We calculated maximum atomic spin moment and band gap for 6 crystals of two elements with r2SCAN, using GPAW 26.7.0, and put the results in the table below. For the structures, we started from ones relaxed with rev-vdW-DF2.

```
crystal,structure,max. spin moment of an atom (μB),band gap (eV)
NiI2,CdI2 type,1.43,1.02
FeCl2,CdI2 type,3.52,0.00
FeBr2,CdI2 type,3.49,0.00
MnCl3,R-3,3.80,0.00
FeI2,CdI2 type,3.42,0.00
FeCl2,C2/m,3.48,0.42
```

MnCl3 has the largest maximum atomic spin moment here, 3.80 μB. At the other end is NiI2, with 1.43 μB. Crystals with a larger band gap mostly have a smaller maximum atomic spin moment. One exception is FeCl2 (C2/m) against FeI2: FeCl2 (C2/m) has the larger band gap (0.42 eV versus 0.00 eV), but its maximum atomic spin moment is larger, 3.48 μB versus 3.42 μB.